Using SIESTA 5.4.2 and the PBE+D3 method, we computed the lattice parameter a, band gap and density for 6 crystals of space group R-3m that contain oxygen, and the table gathers them in one place. One column is different in kind: the mean atomic mass is simply worked out from the formula of each crystal.

```
crystal  a (Å)  band gap (eV)  density (g/cm³)  mean atomic mass (u)
MgZnO2    3.03          2.577            5.201                 30.42
NaLaO2    3.67          4.029            4.974                 48.47
KLaO2     3.71          3.824            4.690                 52.50
InCuO2    3.35          0.175            6.122                 52.59
RbLaO2    3.74          3.487            5.386                 64.09
Bi2SO2    3.80          1.187            8.074                 96.40
```

As a rule of thumb, the mean atomic mass follows the lattice parameter a here. A crystal whose lattice parameter a is larger mostly has a mean atomic mass that is higher. One exception is NaLaO2. Its lattice parameter a of 3.67 Å is larger than the 3.35 Å of InCuO2, but its mean atomic mass, at 48.47 u, is lower than that of InCuO2, at 52.59 u. The largest lattice parameter a belongs to Bi2SO2 (3.80 Å), while MgZnO2 has the smallest (3.03 Å). The 3 crystals that contain lanthanum have a mean lattice parameter a of 3.71 Å, while the rest average 3.39 Å.